**Calculated minimum direct gaps for a set of crystals that contain tellurium**

The table below lists the minimum direct gaps of 6 crystals that contain tellurium, calculated with PBEsol in FLEUR. The structures were not relaxed with the method used for these calculations. They come from an earlier relaxation with rev-vdW-DF2. The mean atomic mass column needs no calculation, since it is fixed by the formula of each crystal.

| crystal | structure | mean atomic mass (u) | minimum direct gap (eV) |
|---|---|---|---|
| Pb8Te2Se3S3 | Pm | 140.4 | 0.39 |
| WMoTe3Se | P3m1 | 123.6 | 0.71 |
| WMoTe2Se2 | P-6m2 | 115.5 | 0.80 |
| WMoTe2SeS | P3m1 | 107.7 | 0.84 |
| MoTeSe | P-3m1 | 100.8 | 1.23 |
| Sc2Ge2Te5 | P-3m1 | 97.0 | 0.78 |

Pb8Te2Se3S3 and MoTeSe mark the lower and upper limits of the minimum direct gap, with 0.39 eV and 1.23 eV respectively. Where the mean atomic mass is higher, the minimum direct gap is usually smaller. WMoTe2SeS goes against the trend when set beside Sc2Ge2Te5. Its mean atomic mass is higher, 107.7 u against 97.0 u, while its minimum direct gap is larger, 0.84 eV against 0.78 eV.